## Table of elastic constant C12 and Debye temperature for crystals of two elements

The data set covers 10 crystals of two elements. For each crystal it gives elastic constant C12 and Debye temperature, calculated with AM05 using SIESTA.

| crystal | structure | C12 (GPa) | elastic Debye temperature (K) |
|---|---|---|---|
| SrPd2 | cubic Laves | 78.09 | 264.04 |
| GaSb | wurtzite | 31.72 | 256.47 |
| Ti2Ni | antifluorite | 116.89 | 163.84 |
| GeO2 | rutile | 174.57 | 670.22 |
| CsAu | CsCl type | 10.02 | 110.08 |
| FeCo | CsCl type | 185.86 | 525.41 |
| CdTe | wurtzite | 29.69 | 151.76 |
| LiGa | Fd-3m | 38.25 | 375.11 |
| In2Ni | antifluorite | 59.72 | 265.93 |
| YBi | rock salt | 16.89 | 217.09 |

The elastic constant C12 ranges from 10.02 GPa for CsAu to 185.86 GPa for FeCo. A higher elastic constant C12 tends to go with a higher Debye temperature. Ti2Ni and LiGa run against this tendency. The elastic constant C12 of Ti2Ni is higher, at 116.89 GPa against 38.25 GPa. Yet its Debye temperature is lower, at 163.84 K against 375.11 K.